Collected here are the elastic constant C33 and effective hole mass of 12 crystals that contain cadmium, as obtained from PBEsol calculations in GPAW.

\begin{tabular}{lrrr}
\hline
crystal & structure & C33 (GPa) & hole mass (mₑ) \\
\hline
GaInCdTe4 & I-4 & 43.3 & 0.18 \\
CsKCdSe2 & P-4m2 & 50.7 & 1.13 \\
MgCd2Te2S & I-4m2 & 55.3 & 0.27 \\
AlGaCdS4 & I-4 & 56.3 & 0.50 \\
Cd4TeSe2S & P-42m & 64.4 & 0.15 \\
MgZnCdTe3 & P3m1 & 72.5 & 0.23 \\
MgZnCd2Te4 & P3m1 & 73.6 & 0.24 \\
Ga2CdSiAs4 & I-42m & 98.8 & 0.07 \\
ZnCdSe2 & P3m1 & 106.6 & 0.20 \\
Zn3CdSe3S & R3m & 111.4 & 0.25 \\
BeCd2Se3 & P3m1 & 117.7 & 0.24 \\
MgCdSeS & R3m & 124.4 & 0.39 \\
\hline
\end{tabular}

Here, elastic constant C33 and effective hole mass vary without any clear connection between them.